In this exercise we look at 9 yttrium-doped crystals. Their density of states near the Fermi level and distance to the site's neighbours were calculated with PBEsol, using GPAW 26.7.0, and are listed in the table.

```
crystal   crystal structure                                                            defect  DOS within 0.4 eV of the Fermi level (states/eV per atom)  mean distance to neighbours (Å)
Li                     R-3m                                         Y-doped, cell of 48 atoms                                                        0.5                             3.20
HfV2            cubic Laves                                         Y-doped, cell of 24 atoms                                                        1.7                             3.16
LaCeRu4               F-43m                                         Y-doped, cell of 24 atoms                                                        1.4                             3.14
Li3LaMn2             P6/mmm                                         Y-doped, cell of 36 atoms                                                        0.8                             2.97
ZrSi2                  Cmcm                                         Y-doped, cell of 30 atoms                                                        0.2                             2.84
Hf3Ge2               P4/mbm                                         Y-doped, cell of 30 atoms                                                        0.7                             2.83
ZrC               rock salt                                         Y-doped, cell of 32 atoms                                                        0.2                             2.40
NbSi3C4                P3m1                                         Y-doped, cell of 32 atoms                                                        0.2                             2.24
LuH2                 I4/mmm  Y-doped, −2% biaxial strain in the (001) plane, cell of 24 atoms                                                        0.2                             2.18
```

Similar distance to the site's neighbours does not mean similar density of states near the Fermi level. For Y-doped Li and Y-doped HfV2 the distance to the site's neighbours is 3.20 Å and 3.16 Å, the density of states near the Fermi level 0.5 states/eV per atom and 1.7 states/eV per atom. A larger distance to the site's neighbours mostly goes with a higher density of states near the Fermi level in this table. Compare Y-doped Li with Y-doped LaCeRu4. The distance to the site's neighbours of Y-doped Li is larger (3.20 Å against 3.14 Å), while its density of states near the Fermi level is lower (0.5 states/eV per atom against 1.4 states/eV per atom).